The following table collects calculated minimum direct gap and lattice parameter a for 16 crystals of space group P3m1 that contain sulfur. We obtain them with r2SCAN+D3(BJ) in GPAW. These calculations leave open whether every crystal here can be made. Some of them exist only on paper.

| crystal | minimum direct gap (eV) | a (Å) |
|---|---|---|
| Zn2CdS3 | 2.011 | 3.8801 |
| MgCdSeS | 2.001 | 4.1527 |
| Ga4SeS3 | 1.968 | 3.6300 |
| Al2Ga2Se3S | 1.928 | 3.7073 |
| GaInS2 | 1.475 | 3.7151 |
| WMoSe2S2 | 1.470 | 3.2330 |
| W2SeS3 | 1.467 | 3.1994 |
| Mo2SeS3 | 1.317 | 3.2015 |
| GaIn3S4 | 1.272 | 3.7896 |
| Zn2HgS3 | 1.164 | 3.8851 |
| Ga6In2Se5S3 | 1.146 | 3.7509 |
| Ga4TeSe2S | 0.876 | 3.8001 |
| Zn4TeS3 | 0.839 | 3.9051 |
| GaTlS2 | 0.799 | 3.7482 |
| W4TeSe4S3 | 0.795 | 3.2720 |
| Pt4Se5S3 | 0.678 | 3.6558 |

Knowing the minimum direct gap of a crystal in this table tells us little about its lattice parameter a. If we average over the 3 crystals that contain tungsten, we obtain a lattice parameter a of 3.2348 Å. The remaining crystals give 3.7555 Å. Of all entries, MgCdSeS has the largest lattice parameter a, at 4.1527 Å, and W2SeS3 the smallest lattice parameter a, at 3.1994 Å.